### Computed mean nearest-neighbour distance and work function of single layers

This table gives computed mean nearest-neighbour distance and work function for 9 single layers. The calculations used PBE+D3(BJ) as implemented in GPAW.

| crystal | mean nearest-neighbour distance (Å) | work function (eV) |
|---|---|---|
| HfTe2 | 2.88 | 4.7 |
| ZrHfAs2Br2 | 2.68 | 4.9 |
| WAsBr | 2.61 | 4.4 |
| TaSnSe2S2 | 2.56 | 5.3 |
| TiPBr | 2.48 | 5.5 |
| CaCuCl4 | 2.47 | 6.8 |
| VSn2S6 | 2.47 | 6.0 |
| NbMo2S6 | 2.41 | 6.0 |
| VWS4 | 2.37 | 5.8 |

We observe an inverse trend between the mean nearest-neighbour distance and the work function. Exceptions may occur. The trend does not hold for CaCuCl4 and VWS4. CaCuCl4 has a mean nearest-neighbour distance of 2.47 Å, which is larger than the 2.37 Å of VWS4. Its work function of 6.8 eV is still larger than the 5.8 eV of VWS4. TiPBr and CaCuCl4 nearly match in mean nearest-neighbour distance (2.48 Å against 2.47 Å). In work function they differ clearly (5.5 eV against 6.8 eV).